The table lists volume per atom and formation energy for 10 crystals of space group Cm, calculated with PBE in CP2K 2026.2. Unlike the other columns, mean atomic mass follows directly from the formula.

```
crystal,volume per atom (Å³),formation energy (eV/atom),mean atomic mass (u)
LuScTa2O8,14.39,-3.24,59.15
Zr2HfTiN4,11.41,-1.82,58.10
Ta4WMoC2N4,10.73,-0.90,90.30
Ga2Pd3Sn2,19.84,-0.40,99.45
Sn4TeSe2S5,27.04,-0.27,76.72
In2AsP,28.24,-0.24,83.88
VGaSb4Se10,29.90,-0.24,87.34
In4SbAs3,31.60,-0.21,100.73
GeSnSb4Te8,35.11,-0.05,121.37
HfSi3Ge2C2,14.99,0.04,54.00
```

A higher formation energy tends to go with a larger volume per atom in this set. HfSi3Ge2C2 and VGaSb4Se10 go against this: HfSi3Ge2C2 has the higher formation energy (0.04 eV/atom against -0.24 eV/atom), yet its volume per atom is smaller, 14.99 Å³ against 29.90 Å³. The volume per atom ranges from 10.73 Å³ for Ta4WMoC2N4 to 35.11 Å³ for GeSnSb4Te8. For the remaining entries the mean volume per atom is 18.09 Å³, against 32.20 Å³ for the 3 that contain antimony.